Exercise: comparing minimum direct gap, ionisation energy and electron affinity across films that contain aluminium

Using LDA as implemented in Quantum ESPRESSO, the minimum direct gap, ionisation energy and electron affinity were calculated for 7 films that contain aluminium. The results are shown below. The crystal structures used here had been relaxed beforehand with PBE.

\begin{tabular}{lrrrrr}
\hline
crystal & crystal structure & film & minimum direct gap (eV) & ionisation energy (eV) & electron affinity (eV) \\
\hline
AlB2P3(110) & Cmc2\_1 & 15.5 Å & 1.4 & 5.213 & 4.342 \\
AlAs(10-10) & wurtzite & 10.5 Å & 1.6 & 5.535 & 4.047 \\
GaAlP2(11-20) & P3m1 & 9.7 Å & 1.8 & 5.794 & 4.251 \\
Al3PN2(110) & Cmc2\_1 & 15.1 Å & 2.5 & 5.886 & 3.624 \\
Al2BN3(100) & Cmc2\_1 & 8.9 Å & 2.8 & 5.230 & 2.466 \\
TaAlO4(110) & C2/m & 7.2 Å & 3.9 & 7.552 & 3.631 \\
Al2O3(0001) & R-3c & 8.7 Å & 4.7 & 6.915 & 2.262 \\
\hline
\end{tabular}

Of the crystals in the table, TaAlO4(110) has the highest ionisation energy, 7.552 eV, and AlB2P3(110) the lowest, 5.213 eV. On the whole, a higher ionisation energy goes with a larger minimum direct gap in this table.

A case that runs against it is GaAlP2(11-20), whose ionisation energy of 5.794 eV exceeds the 5.230 eV of Al2BN3(100), while its minimum direct gap of 1.8 eV is smaller than the value for Al2BN3(100), 2.8 eV. Compare AlB2P3(110) with Al2BN3(100). Their ionisation energies are almost equal, 5.213 eV and 5.230 eV, while their minimum direct gaps differ clearly: 1.4 eV against 2.8 eV.